## Calculated band gaps for crystals that contain selenium

We calculate the band gaps of 11 crystals that contain selenium with B3LYP, running PySCF, and collect the results in this table. The calculations start from structures already relaxed with PBE+D3(BJ). The mean atomic mass does not come from the calculations. It follows directly from the formula.

| crystal | structure | band gap (eV) | mean atomic mass (u) |
|---|---|---|---|
| Zr2Se3S | P3m1 | 1.289 | 75.24 |
| MoSe2 | P6_3/mmc | 1.711 | 84.63 |
| WMoSe3S | P3m1 | 1.665 | 91.46 |
| SnSe2 | CdI2 type | 1.378 | 92.22 |
| HfSeS | P2/m | 1.706 | 96.51 |
| InSe | P6_3/mmc | 1.437 | 96.90 |
| WMoSe4 | P-6m2 | 1.734 | 99.28 |
| Hf2Se3S | P3m1 | 1.573 | 104.33 |
| In2TeSe | R3m | 0.867 | 109.05 |
| HfSe2 | CdI2 type | 1.499 | 112.14 |
| WSe2 | P6_3/mmc | 1.831 | 113.93 |

In these data, the mean atomic mass does not follow the band gap in any clear way. The mean band gap is 1.743 eV among the 3 crystals that contain tungsten and 1.433 eV among the others.